Calculated change in volume per atom, substitution energy and distance to the site's neighbours of point defects in crystals that contain phosphorus

For 10 point defects in crystals that contain phosphorus, the change in volume per atom, substitution energy and distance to the site's neighbours were calculated with PBE+D3 using CP2K, and the results are collected in the table below.

| crystal | crystal structure | defect | change in volume (%) | substitution energy (eV) | mean distance to neighbours (Å) |
|---|---|---|---|---|---|
| AlInSbP | R3m | Se-doped, cell of 28 atoms | 2.05 | 0.1 | 2.7432 |
| Al4AsP3 | Amm2 | Te-doped, −1.2% biaxial strain in the (001) plane, cell of 32 atoms | 0.66 | 1.2 | 2.6439 |
| Cd2PCl | R3m | S-doped, +2.4% biaxial strain in the (0001) plane, cell of 28 atoms | −0.13 | 0.1 | 2.5938 |
| InBP2 | P-4m2 | Sn-doped, cell of 32 atoms | −0.01 | 1.1 | 2.5173 |
| Al7As6P | Imm2 | Ge-doped, cell of 28 atoms | 0.76 | 1.6 | 2.5155 |
| In4PN3 | P-43m | Ge-doped, cell of 32 atoms | 1.10 | 2.2 | 2.5084 |
| Al2AsP | R3m | S-doped, +1.5% biaxial strain in the (0001) plane, cell of 28 atoms | −0.97 | 0.0 | 2.4550 |
| Al2GaAsP2 | P3m1 | Zn-doped, cell of 24 atoms | −0.43 | 1.1 | 2.4267 |
| GaIn2P3 | P3m1 | Zn-doped, cell of 24 atoms | −2.68 | 0.3 | 2.3814 |
| Al2PN | R-3m | C-doped, cell of 28 atoms | −0.20 | 0.9 | 2.1142 |

The largest distance to the site's neighbours in the table belongs to Se-doped AlInSbP, at 2.7432 Å, while the smallest is that of C-doped Al2PN, at 2.1142 Å. The change in volume per atom and the distance to the site's neighbours tend to increase together: crystals with a larger change in volume per atom mostly show a larger distance to the site's neighbours. The tendency does not hold for Ge-doped In4PN3 and S-doped Cd2PCl. The change in volume per atom is 1.10 % for Ge-doped In4PN3 and −0.13 % for S-doped Cd2PCl, but the distance to the site's neighbours of Ge-doped In4PN3, 2.5084 Å, is smaller than the 2.5938 Å of S-doped Cd2PCl. All defects are neutral, and their energies refer to the exchange of atoms with the pure elements.